## Change in volume per atom, distance to the site's neighbours and maximum gap near the Fermi level for point defects in crystals that contain tin

For 7 point defects in crystals that contain tin, the change in volume per atom, distance to the site's neighbours and maximum gap near the Fermi level were calculated with r2SCAN+rVV10 in VASP. The values are given below.

| crystal | crystal structure | defect | change in volume (%) | mean distance to neighbours (Å) | max. gap near the Fermi level (eV) |
|---|---|---|---|---|---|
| SnSb2Te4 | R-3m | 25% Ga | -2.5 | 3.044 | 0.27 |
| Ge4SnTe4S | R3m | Sb-doped, cell of 30 atoms | -1.8 | 2.769 | 0.44 |
| TiSn2S6 | C2/m | Bi-doped, cell of 27 atoms | 1.1 | 2.687 | 0.54 |
| SnSe2 | CdI2 type | Mg-doped, cell of 27 atoms | -4.5 | 2.720 | 0.57 |
| SnO | Pmn2_1 | 25% Bi | -4.5 | 2.243 | 0.60 |
| SnSeS | P3m1 | 12.5% Al | -4.4 | 2.486 | 0.72 |
| SnS2 | P6_3mc | 12.5% Hf | 0.0 | 2.561 | 1.03 |

The largest distance to the site's neighbours in the table is found for SnSb2Te4 with 25% Ga (3.044 Å), the smallest for SnO with 25% Bi (2.243 Å). Where the maximum gap near the Fermi level is larger, the distance to the site's neighbours is mostly smaller. SnS2 with 12.5% Hf and SnO with 25% Bi run against this. SnS2 with 12.5% Hf has the larger maximum gap near the Fermi level (1.03 eV against 0.60 eV), but its distance to the site's neighbours, 2.561 Å, is larger than the 2.243 Å of SnO with 25% Bi.